Calculated maximum atomic spin moments of crystals that contain chromium

Values of maximum atomic spin moments for 9 crystals that contain chromium are given below. They were calculated with VASP at the SCAN level. The crystal structures were relaxed beforehand with r2SCAN. Mean atomic mass comes from the chemical formula, not from the calculations.

| crystal | structure | max. spin moment of an atom (μB) | mean atomic mass (u) |
|---|---|---|---|
| K3NaCrCl6 | R-3m | 3.766 | 36.82 |
| CrGe2S3 | Immm | 3.762 | 48.91 |
| Hf3CrN4 | P4/mmm | 2.923 | 80.44 |
| TaNb2Cr3N6 | P31m | 2.198 | 50.57 |
| CrGe2Se2S | Immm | 3.819 | 64.54 |
| HfCrN2 | P-3m1 | 2.443 | 64.62 |
| Ti2CrSiC4 | P3m1 | 2.117 | 27.98 |
| Zr4CrC2N3 | I4/mmm | 2.953 | 48.29 |
| LaCrTeO6 | P-31m | 2.362 | 46.06 |

Knowing the mean atomic mass of a crystal here says little about its maximum atomic spin moment. CrGe2Se2S and HfCrN2 have nearly the same mean atomic mass, 64.54 u and 64.62 u. Their maximum atomic spin moments differ clearly: 3.819 μB against 2.443 μB.